# Calculated static permittivity, lattice parameter a, birefringence and Young's modulus for crystals of space group R3 that contain oxygen

This table holds calculated values of static permittivity, lattice parameter a, birefringence and Young's modulus for 15 crystals of space group R3 that contain oxygen. The calculations used PBEsol and were run in the unnamed plane-wave code.

| crystal | static relative permittivity | a (Å) | birefringence, extraordinary less ordinary index | Young's modulus (GPa) |
|---|---|---|---|---|
| Li2TaNbO6 | 40.8 | 5.1364 | 0.00 | 190 |
| LiTa2AgO6 | 60.1 | 5.3434 | -0.01 | 174 |
| Zn4SiGe3O12 | 19.2 | 4.9835 | -0.02 | 290 |
| HfZn2SiO6 | 28.2 | 5.0514 | -0.03 | 274 |
| MgHfAl2O6 | 13.1 | 5.0398 | -0.05 | 260 |
| Sc2AlInO6 | 16.2 | 5.2291 | -0.06 | 214 |
| Y3InO6 | 15.3 | 5.6892 | -0.06 | 159 |
| MgSc2HfO6 | 17.7 | 5.3000 | -0.07 | 209 |
| ScIn3O6 | 14.7 | 5.4567 | -0.07 | 177 |
| ZrTiZn2O6 | 37.9 | 5.1803 | -0.07 | 194 |
| NaZr2BiO6 | 33.6 | 5.7077 | -0.10 | 157 |
| CaMgSn2O6 | 11.0 | 5.4089 | -0.11 | 169 |
| HfZn2SnO6 | 17.8 | 5.3106 | -0.12 | 121 |
| Mg2HfTiO6 | 17.0 | 5.1790 | -0.21 | 209 |
| MgTiZnSnO6 | 18.4 | 5.1827 | -0.22 | 161 |

No crystal in the table exceeds the lattice parameter a of NaZr2BiO6, and none falls below that of Zn4SiGe3O12. The table shows a tendency for the lattice parameter a to drop as the Young's modulus rises. Sc2AlInO6 and Li2TaNbO6 go against this tendency. Sc2AlInO6 has the higher Young's modulus (214 GPa against 190 GPa), yet its lattice parameter a, 5.2291 Å, is larger than that of Li2TaNbO6, 5.1364 Å. Averaged over the 3 crystals that contain indium, the lattice parameter a is 5.4583 Å. The remaining crystals average 5.2353 Å.